**Formation energy, density and mean nearest-neighbour distance of crystals of space group Cmmm**

Below are 8 crystals of space group Cmmm. For each, formation energy, density and mean nearest-neighbour distance were computed with r2SCAN in GPAW 26.7.0.

```
crystal,formation energy (eV/atom),density (g/cm³),mean nearest-neighbour distance (Å)
Ta3WO8,-2.587,10.2,1.99
Ta2CuO6,-2.487,8.3,1.95
ZrTa2NbN4,-1.248,11.4,2.21
Ta3WS8,-0.932,6.9,2.40
Ta3WSe8,-0.577,8.2,2.52
TiTaAl6,-0.411,5.2,2.70
TiVSi2,-0.407,4.7,2.52
NbW,-0.046,13.7,2.79
```

NbW has the highest formation energy in the table, -0.046 eV/atom. Ta3WO8 has the lowest formation energy, -2.587 eV/atom. Formation energy and mean nearest-neighbour distance go together, as a rule. A higher formation energy mostly comes with a larger mean nearest-neighbour distance. Ta2CuO6 breaks the tendency. With -2.487 eV/atom, its formation energy is higher than the -2.587 eV/atom of Ta3WO8. Its mean nearest-neighbour distance of 1.95 Å is smaller than the 1.99 Å of Ta3WO8. Replacing one element by the next in its group gives Ta3WO8 -2.587 eV/atom, Ta3WS8 -0.932 eV/atom, Ta3WSe8 -0.577 eV/atom. The formation energy increases each time.